This table holds calculated values of the density, volume per atom and formation energy for 19 crystals that contain carbon, obtained with PBEsol in Quantum ESPRESSO 7.5.

| crystal | density (g/cm³) | volume per atom (Å³) | formation energy (eV/atom) |
|---|---|---|---|
| B2CS (I-42d) | 3.129 | 8.7 | -0.25 |
| BPC2 (Pmm2) | 3.322 | 8.2 | 0.19 |
| ZrSi2Ge2C (Imm2) | 4.571 | 18.4 | 0.10 |
| CoCN2 (P6_3/mmc) | 4.814 | 8.5 | 0.19 |
| Ti7CrCN3 (C2) | 5.030 | 12.1 | -1.16 |
| V6AlSiC4 (P-6m2) | 5.404 | 10.5 | -0.60 |
| In2CS (R3m) | 5.534 | 20.5 | 0.25 |
| Sc3PbC (Pm-3m) | 6.441 | 18.3 | -0.76 |
| Hf2Ti6C5 (R-3m) | 7.102 | 12.7 | -0.81 |
| Ga2InAg3C3 (P-62m) | 7.173 | 15.8 | 0.67 |
| Zr7HfC5N3 (Cm) | 7.743 | 12.3 | -1.38 |
| AlCdNi6C2 (P4/mmm) | 8.018 | 10.7 | -0.15 |
| HfGeSnC (R3m) | 8.189 | 19.4 | 0.45 |
| RuWC2 (P3m1) | 10.641 | 12.1 | 0.60 |
| V2W2BC3 (Cm) | 11.455 | 9.4 | 0.00 |
| Ta3V2C5 (Immm) | 11.496 | 10.2 | -0.58 |
| Zr2Hf4CN5 (Cm) | 11.607 | 11.7 | -1.83 |
| Ta3Nb3CN5 (P4mm) | 11.825 | 10.6 | -1.10 |
| HfW3C2 (P6_3/mmc) | 15.857 | 13.2 | 0.10 |

HfW3C2 has the highest density in the table, 15.857 g/cm³, and B2CS has the lowest, 3.129 g/cm³. Comparing the density with the formation energy, we see no consistent pattern in this table. Ta3V2C5 and Zr2Hf4CN5 have nearly the same density, 11.496 g/cm³ and 11.607 g/cm³, but their formation energy differs clearly: -0.58 eV/atom against -1.83 eV/atom.